## Computed densities of states near the Fermi level for crystals of space group P-6m2

We calculated the densities of states near the Fermi level of 16 crystals of space group P-6m2 with revPBE, using SIESTA 5.4.2, and collected the results in this table. These calculations start from structures that were relaxed with PBEsol beforehand. The mean atomic mass is taken from the formula rather than from the calculations.

<table>
<tr><th>crystal</th><th>DOS within 0.2 eV of the Fermi level (states/eV per atom)</th><th>mean atomic mass (u)</th></tr>
<tr><td>WMo3N4</td><td>0.361</td><td>66.0</td></tr>
<tr><td>Be3Ga</td><td>0.198</td><td>24.2</td></tr>
<tr><td>In2CoCu</td><td>0.642</td><td>88.0</td></tr>
<tr><td>Ni4SiGe</td><td>0.586</td><td>55.9</td></tr>
<tr><td>Be3In</td><td>0.292</td><td>35.5</td></tr>
<tr><td>ZrHfN2</td><td>0.255</td><td>74.4</td></tr>
<tr><td>ZrVN2</td><td>0.488</td><td>42.5</td></tr>
<tr><td>CrWN2</td><td>0.750</td><td>66.0</td></tr>
<tr><td>NbIr6W</td><td>0.448</td><td>178.8</td></tr>
<tr><td>Pd4SiGe</td><td>0.474</td><td>87.7</td></tr>
<tr><td>Pt4SiGe</td><td>0.466</td><td>146.8</td></tr>
<tr><td>HfWN2</td><td>0.163</td><td>97.6</td></tr>
<tr><td>Ta2AsP</td><td>0.155</td><td>116.9</td></tr>
<tr><td>Ti4HgPbC2</td><td>0.392</td><td>77.9</td></tr>
<tr><td>La2MoN2O2</td><td>0.226</td><td>62.0</td></tr>
<tr><td>Al4Ag</td><td>0.365</td><td>43.2</td></tr>
</table>

The highest density of states near the Fermi level in the table belongs to CrWN2, at 0.750 states/eV per atom, and the lowest density of states near the Fermi level belongs to Ta2AsP, at 0.155 states/eV per atom. For this set, the mean atomic mass and the density of states near the Fermi level look largely unrelated.